Crystals of four elements compared by densities of states near the Fermi level

Calculations with revPBE in GPAW 26.7.0 supplied the densities of states near the Fermi level for the 11 crystals of four elements listed here. The geometries were not optimised in these calculations but taken from an earlier relaxation with LDA. The mean atomic mass is included for reference. It depends only on the formula and not on any calculation.

```
crystal,structure,mean atomic mass (u),DOS within 0.2 eV of the Fermi level (states/eV per atom)
GaGeSbTe4,I-4m2,111,0.454
TaNbAsP,Imm2,95,0.138
GaGeSbSe4,I-4m2,83,0.283
CoNiPtSi6,Imm2,53,0.146
CoNiIrSi6,Imm2,53,0.255
CoNiOsSi6,Imm2,53,0.345
ZnCo6GeC2,P4/mmm,52,0.577
Mn6ZnGeC2,P4/mmm,49,0.702
ZnCr6GeC2,P4/mmm,47,0.978
CoNiRuSi6,Imm2,43,0.328
Si3GeSnC3,P3m1,39,0.133
```

Knowing the mean atomic mass of one of these crystals says little about its density of states near the Fermi level. For the 3 members of the table that contain zinc, the mean density of states near the Fermi level comes to 0.752 states/eV per atom. The other crystals reach a mean of 0.260 states/eV per atom.